For 12 crystals that contain antimony, the band gaps were computed with B3LYP, using VASP 6.6.1. The results are given in the table. The crystal structures had been relaxed with PBE+D3(BJ) before these calculations. Keep in mind that the mean atomic mass is taken from the formula and is not an outcome of the calculations.

```
crystal      structure  mean atomic mass (u)  band gap (eV)
Bi4Sb2Te9         C2/m                148.52          0.745
BiSb3Te3Se3        R3m                119.40          0.945
CuSbTe2           Pnma                110.13          1.054
ScSbTeSe2          R3m                 90.45          1.149
CuSbSe2           Pnma                 85.81          1.611
Sb4Se3S3          P2/m                 82.01          0.908
Sb2IBrO2          P4mm                 80.39          2.402
CuSbS2            Pnma                 62.36          1.986
Sb2O3           P2_1/c                 58.30          3.998
Sb3AsO6           P2_1                 53.62          4.422
SbAsO3          P2_1/c                 48.94          4.799
Sb3As5O12           P1                 46.59          4.805
```

The band gap is largest for Sb3As5O12 (4.805 eV) and smallest for Bi4Sb2Te9 (0.745 eV). The band gap and the mean atomic mass tend to move in opposite directions here: a larger band gap usually comes with a lower mean atomic mass. The trend does not hold for CuSbTe2 and Sb4Se3S3. The band gap is 1.054 eV for CuSbTe2 and 0.908 eV for Sb4Se3S3, while the mean atomic mass is 110.13 u and 82.01 u respectively, so the mean atomic mass of CuSbTe2 is higher.